**Crystals that contain zinc: calculated density, band gap and formation energy**

For 14 crystals that contain zinc, we calculated the density, band gap and formation energy with PBEsol, using VASP 6.6.1, and collect the results in the following table.

```
crystal	density (g/cm³)	band gap (eV)	formation energy (eV/atom)
ZnSiS3 (Cc)	3.1	2.5	-0.6692
Na2Zn3Te4 (P-43m)	4.7	0.9	-0.3998
K8ZnHgAs2P2 (Pm)	2.7	0.8	-0.3952
ZnAl2SnN4 (Pm)	5.1	0.8	-0.7296
Zn2CdTe3 (C222)	6.5	0.2	-0.2765
Zn3CuSbO6 (R-3c)	6.0	0.0	-1.1540
MgZnSn2O4 (P3m1)	5.4	0.0	-1.4666
ZnCd2Pt (P4/mmm)	11.7	0.0	-0.1240
Zn3Hg5Se4S4 (Cm)	6.9	0.0	-0.3512
MnZnSe2 (P-6m2)	5.1	0.0	-0.3097
MgZnHg6Se2S6 (Cm)	6.8	0.0	-0.3817
Na2ZnHgH6 (Fm-3m)	4.8	0.0	0.0355
Zn4CdAu2Pd (R-3m)	11.8	0.0	-0.2431
SrZnCuGe2 (I-4m2)	6.4	0.0	-0.4135
```

The highest density in the table belongs to Zn4CdAu2Pd, with 11.8 g/cm³, and the lowest density to K8ZnHgAs2P2, with 2.7 g/cm³. Looking down the table, one sees that the density mostly runs opposite to the band gap: crystals with a larger band gap usually have a lower density.

A comparison of Zn2CdTe3 with Na2ZnHgH6 runs against this tendency: Zn2CdTe3 has a larger band gap (0.2 eV against 0.0 eV), and yet its density, 6.5 g/cm³, is higher than the 4.8 g/cm³ of Na2ZnHgH6. Averaged over the 3 crystals that contain cadmium, the density is 10.0 g/cm³. For the others, the mean is 5.2 g/cm³.